### Gap between filled and empty levels and defect formation energy for a set of point defects in crystals that contain tantalum

The table below lists the gap between filled and empty levels and defect formation energy of 12 point defects in crystals that contain tantalum, calculated with PBEsol in VASP.

```
crystal	crystal structure	defect	gap between filled and empty levels (eV)	defect formation energy (eV)
LaYTa2O8	P2	O vacancy (site 2 of 4), cell of 23 atoms	0.91	6.6
Ba4Ta2O9	P6_3/m	Ba vacancy (site 3 of 3), cell of 29 atoms	0.04	8.5
Ta2NbSbO10	Cm	O vacancy (site 5 of 8), cell of 27 atoms	2.28	2.1
Y2TaNbO8	C2	Nb interstitial, cell of 25 atoms	0.14	3.2
Li2TaNbO6	R3	O vacancy (site 2 of 2), cell of 39 atoms	0.40	6.4
Ta4SeS3N4	I4mm	S vacancy (next to 4 N, 4 S and 5 Ta), cell of 23 atoms	0.00	1.6
LuScTa2O8	C2	Lu interstitial, cell of 25 atoms	0.00	3.0
YTaO4	P2/c	Y-on-Ta antisite, cell of 24 atoms	0.16	4.0
Li3TaO4	I-43m	O vacancy (next to 3 Li and 3 Ta), cell of 31 atoms	1.59	6.0
TaAs	I4_1md	Ta-on-As antisite, cell of 36 atoms	0.00	5.5
TaAlO4	C2/m	Ta-on-Al antisite, cell of 36 atoms	0.79	3.1
K3Ta2NbB2O12	Amm2	O vacancy (site 4 of 7), cell of 39 atoms	0.00	5.7
```

In this table, the gap between filled and empty levels and the defect formation energy show no clear relation to each other. The energies listed are for neutral defects, where atoms are exchanged with the pure elements.